Films with (100) faces: computed work function, surface energy, density of states near the Fermi level and mean nearest-neighbour distance

Here are the calculated work function, surface energy, density of states near the Fermi level and mean nearest-neighbour distance for 8 films with (100) faces, obtained with r2SCAN+D3(BJ)-ATM in the unnamed plane-wave code.

\begin{tabular}{lrrrrrr}
\hline
crystal & crystal structure & film & work function (eV) & surface energy (J/m²) & DOS within 0.2 eV of the Fermi level (states/eV per atom) & mean nearest-neighbour distance (Å) \\
\hline
NbSiAs(100) & P4/nmm & 6.9 Å & 4.46 & 2.2 & 0.502 & 2.56 \\
Ti3MoSi2C6(100) & C2 & 4.8 Å & 4.24 & 1.8 & 0.268 & 1.86 \\
Ti4O5(100) & I4/m & 9.9 Å & 2.35 & 1.7 & 0.294 & 1.98 \\
HfTiSi3Ge(100) & C2 & 4.3 Å & 4.12 & 1.7 & 0.470 & 2.48 \\
ZrPd7As2(100) & I4/mmm & 6.1 Å & 4.47 & 1.6 & 0.584 & 2.54 \\
LaTiO3(100) & Pnma & 8.4 Å & 2.73 & 1.5 & 0.505 & 2.03 \\
TiIrO4(100) & Cmmm & 6.4 Å & 5.81 & 1.5 & 0.480 & 1.89 \\
ThGaSi(100) & I-4m2 & 6.2 Å & 3.78 & 1.4 & 0.538 & 2.64 \\
\hline
\end{tabular}

The density of states near the Fermi level is highest for ZrPd7As2(100) (0.584 states/eV per atom) and lowest for Ti3MoSi2C6(100) (0.268 states/eV per atom). As a tendency, a larger mean nearest-neighbour distance goes with a higher density of states near the Fermi level. Compare NbSiAs(100) with ZrPd7As2(100): mean nearest-neighbour distance 2.56 Å against 2.54 Å, density of states near the Fermi level 0.502 states/eV per atom against 0.584 states/eV per atom. The mean nearest-neighbour distance of NbSiAs(100) is larger, and still its density of states near the Fermi level is lower. The mean density of states near the Fermi level is 0.403 states/eV per atom for the 5 crystals that contain titanium and 0.541 states/eV per atom for the remainder.